This table contains calculated values of density, mean nearest-neighbour distance, band gap and formation energy for 6 crystals of space group P6_3mc. The calculations used PBE+D4 and were carried out in CP2K.

```
crystal   density (g/cm³)  mean nearest-neighbour distance (Å)  band gap (eV)  formation energy (eV/atom)
GaSe                5.054                                 2.46           0.76                     -0.5605
GaInSe2             5.271                                 2.58           0.37                     -0.4957
AlGa2Sb3            5.064                                 2.66           0.23                     -0.0913
CaIn2AsP            4.840                                 2.72           0.23                     -0.5680
GaInTe2             5.572                                 2.70           0.15                     -0.3702
CaIn2BiP            5.746                                 2.83           0.00                     -0.3813
```

Of all entries, CaIn2BiP has the highest density, 5.746 g/cm³, and CaIn2AsP the lowest, 4.840 g/cm³. A larger band gap is mostly accompanied by a lower density. Compare GaInSe2 (band gap 0.37 eV, density 5.271 g/cm³) with CaIn2AsP (band gap 0.23 eV, density 4.840 g/cm³). Here the crystal with the larger band gap has the higher density. PBE+D4 usually underestimates band gaps relative to measurement.